**Mean nearest-neighbour distance and formation energy of crystals of three elements**

For 11 crystals of three elements, the mean nearest-neighbour distance and formation energy are given in the following table. The values were obtained from calculations with PBE+D3 in CP2K.

\begin{tabular}{lrrr}
\hline
crystal & structure & mean nearest-neighbour distance (Å) & formation energy (eV/atom) \\
\hline
Rb5PH2 & P4/mmm & 2.947 & -0.103 \\
HgPbS2 & R3m & 2.788 & -0.315 \\
ZnHg2Te3 & Imm2 & 2.722 & -0.206 \\
AsTe3H & R-3 & 2.459 & 0.231 \\
SrAl2In2 & Imm2 & 2.889 & -0.252 \\
MgCd5O6 & Cm & 2.150 & -1.289 \\
SiGeSn2 & R3m & 2.643 & 0.119 \\
GaIn2N3 & P3m1 & 2.069 & -0.109 \\
BiSbS3 & Cm & 2.597 & -0.318 \\
GaInTe2 & R3m & 2.711 & -0.361 \\
Ca2SnO4 & Pbam & 2.185 & -2.453 \\
\hline
\end{tabular}

For Rb5PH2, the mean nearest-neighbour distance is largest in the table, at 2.947 Å. For GaIn2N3, it is smallest, at 2.069 Å. The mean nearest-neighbour distance does not follow the formation energy in any clear way for the crystals listed here.